For 13 crystals that contain boron, reflectance at 589 nm, formation energy and density were calculated with r2SCAN in VASP and are tabulated below.

```json
[
  {"crystal": "Na3Al2AgB2S8", "structure": "C2", "reflectance at 589 nm (%)": 16, "formation energy (eV/atom)": -1.00, "density (g/cm³)": 2.76},
  {"crystal": "Mg3BN3", "structure": "P4/mmm", "reflectance at 589 nm (%)": 14, "formation energy (eV/atom)": -1.04, "density (g/cm³)": 2.81},
  {"crystal": "BP", "structure": "zinc blende", "reflectance at 589 nm (%)": 27, "formation energy (eV/atom)": -0.49, "density (g/cm³)": 2.98},
  {"crystal": "ScB3N4", "structure": "P-43m", "reflectance at 589 nm (%)": 19, "formation energy (eV/atom)": -0.76, "density (g/cm³)": 3.54},
  {"crystal": "NaAl2Ag3B2S8", "structure": "C2", "reflectance at 589 nm (%)": 19, "formation energy (eV/atom)": -0.73, "density (g/cm³)": 3.73},
  {"crystal": "Al3B3SbP2N3", "structure": "P31m", "reflectance at 589 nm (%)": 26, "formation energy (eV/atom)": -0.69, "density (g/cm³)": 3.80},
  {"crystal": "CuBS2", "structure": "I-42d", "reflectance at 589 nm (%)": 26, "formation energy (eV/atom)": -0.46, "density (g/cm³)": 4.09},
  {"crystal": "B2AsP", "structure": "P-4m2", "reflectance at 589 nm (%)": 27, "formation energy (eV/atom)": -0.28, "density (g/cm³)": 4.19},
  {"crystal": "CuBSeS", "structure": "P-4", "reflectance at 589 nm (%)": 28, "formation energy (eV/atom)": -0.31, "density (g/cm³)": 4.99},
  {"crystal": "CuBSeS", "structure": "I2_12_12_1", "reflectance at 589 nm (%)": 28, "formation energy (eV/atom)": -0.32, "density (g/cm³)": 4.99},
  {"crystal": "BAs", "structure": "zinc blende", "reflectance at 589 nm (%)": 28, "formation energy (eV/atom)": -0.11, "density (g/cm³)": 5.19},
  {"crystal": "GaBSbAs", "structure": "Pmm2", "reflectance at 589 nm (%)": 38, "formation energy (eV/atom)": 0.10, "density (g/cm³)": 5.60},
  {"crystal": "CuBSe2", "structure": "I-42d", "reflectance at 589 nm (%)": 30, "formation energy (eV/atom)": -0.19, "density (g/cm³)": 5.70}
]
```

GaBSbAs shows the highest reflectance at 589 nm here (38 %), while Mg3BN3 shows the lowest (14 %). Where the formation energy is higher, the reflectance at 589 nm is usually higher too. This does not hold for B2AsP and CuBSeS (I2_12_12_1). Although B2AsP has the higher formation energy (-0.28 eV/atom against -0.32 eV/atom), its reflectance at 589 nm of 27 % is lower than the 28 % of CuBSeS (I2_12_12_1). For the 3 entries that contain arsenic, the mean reflectance at 589 nm comes to 31 %, compared with 23 % for the rest.